# Calculated shear modulus, birefringence and elastic constant C13 of crystals of space group I-42m

The following table reports calculated shear modulus, birefringence and elastic constant C13 for 14 crystals of space group I-42m, obtained with PBEsol in the unnamed plane-wave code.

| crystal | shear modulus (GPa) | birefringence, extraordinary less ordinary index | C13 (GPa) |
|---|---|---|---|
| BeAl2SiN4 | 136.47 | 0.0002 | 157.2 |
| HfZnGa2N4 | 67.26 | 0.0581 | 143.7 |
| Be2InCuS4 | 40.79 | 0.0543 | 70.3 |
| Zn2GaAgS4 | 28.40 | -0.0152 | 64.5 |
| Zn2AlAgS4 | 28.06 | -0.0223 | 66.0 |
| Mg2ZnHgS4 | 20.49 | -0.0913 | 54.3 |
| LiMg2GaS4 | 19.20 | 0.0345 | 45.7 |
| LiMg2InS4 | 17.02 | 0.0307 | 42.2 |
| Mg2InAgS4 | 16.70 | -0.0525 | 53.0 |
| KMg2GaS4 | 16.58 | -0.0499 | 34.8 |
| Mg2GaAgSe4 | 16.19 | -0.0708 | 45.9 |
| Mg2AlAgTe4 | 13.68 | -0.0533 | 36.1 |
| BaNa2SiS4 | 10.07 | 0.0673 | 21.7 |
| Ca2AlAgS4 | 4.95 | -0.0864 | 47.8 |

Values of the shear modulus span the interval between 4.95 GPa, found for Ca2AlAgS4, and 136.47 GPa, found for BeAl2SiN4. The elastic constant C13 and the shear modulus are positively correlated: where the elastic constant C13 is higher, the shear modulus is usually higher too. This trend is not without exceptions. Ca2AlAgS4 has a higher elastic constant C13 than KMg2GaS4 (47.8 GPa against 34.8 GPa), yet its shear modulus is lower (4.95 GPa against 16.58 GPa). Averaged over the 10 crystals that contain sulfur, the shear modulus is 20.23 GPa, against 58.40 GPa for the others.